Crystals that contain scandium: minimum direct gap and density

This table presents the minimum direct gap and density of 8 crystals that contain scandium. The values were computed with rev-vdW-DF2 using VASP.

```json
[
  {"crystal": "ScAl3B2N6", "structure": "P3m1", "minimum direct gap (eV)": 2.7, "density (g/cm³)": 3.3},
  {"crystal": "LaScO3", "structure": "P-6m2", "minimum direct gap (eV)": 1.9, "density (g/cm³)": 4.1},
  {"crystal": "ScGe2BiS5", "structure": "P3m1", "minimum direct gap (eV)": 0.9, "density (g/cm³)": 4.7},
  {"crystal": "Sc3GaN4", "structure": "Pmmm", "minimum direct gap (eV)": 0.5, "density (g/cm³)": 4.9},
  {"crystal": "Sc2Ge2Se5", "structure": "P-3m1", "minimum direct gap (eV)": 0.8, "density (g/cm³)": 5.0},
  {"crystal": "Sc6Te7Se2", "structure": "C2/m", "minimum direct gap (eV)": 1.2, "density (g/cm³)": 5.1},
  {"crystal": "Sc4Te5Se", "structure": "Cm", "minimum direct gap (eV)": 0.4, "density (g/cm³)": 5.3},
  {"crystal": "Sc2GeTe4", "structure": "I-4m2", "minimum direct gap (eV)": 0.2, "density (g/cm³)": 5.5}
]
```

A higher density is usually accompanied by a smaller minimum direct gap in this table. An exception is Sc6Te7Se2 compared with Sc3GaN4. Its density is higher: 5.1 g/cm³ versus 4.9 g/cm³. Its minimum direct gap is larger: 1.2 eV versus 0.5 eV. Splitting the table into the 3 crystals that contain tellurium and the remainder gives mean minimum direct gaps of 0.6 eV and 1.4 eV, respectively.